The Debye temperature, Poisson's ratio, elastic constant C13 and volume per atom of 13 crystals of space group P3m1 were calculated with PET-OMat-S in UPET and are gathered in the table that follows.

| crystal | elastic Debye temperature (K) | Poisson's ratio | C13 (GPa) | volume per atom (Å³) |
|---|---|---|---|---|
| CdCu3O4 | 208 | 0.4649 | 99.8 | 12.810 |
| Cd4Hg2Se3S3 | 179 | 0.3528 | 32.6 | 28.296 |
| WMoSi2C4 | 477 | 0.3497 | 145.7 | 11.663 |
| CdSnPbS3 | 211 | 0.3413 | 45.0 | 24.228 |
| NbVC | 477 | 0.3377 | 127.2 | 12.628 |
| BeCd2Te3 | 181 | 0.3197 | 26.6 | 31.608 |
| VSnPbC | 232 | 0.3061 | 38.6 | 21.364 |
| Ga4In2As3P3 | 306 | 0.2623 | 30.5 | 24.171 |
| YScAlN3 | 683 | 0.2607 | 82.5 | 11.534 |
| Ta2ReMoP4 | 451 | 0.2606 | 145.5 | 15.100 |
| Ga3SbAs2 | 282 | 0.2401 | 25.5 | 25.877 |
| Y3Sc2InN6 | 593 | 0.2375 | 81.2 | 13.358 |
| Si14GeC | 580 | 0.2326 | 38.6 | 19.335 |

As a rule, though with exceptions, a crystal whose volume per atom is larger has a lower elastic constant C13. Compare Ta2ReMoP4 with YScAlN3. The former has the larger volume per atom, 15.100 Å³ against 11.534 Å³, but its elastic constant C13 is higher, 145.5 GPa against 82.5 GPa. A near match in volume per atom (11.663 Å³ for WMoSi2C4, 11.534 Å³ for YScAlN3) does not carry over to the elastic constant C13, which is 145.7 GPa for WMoSi2C4 and 82.5 GPa for YScAlN3.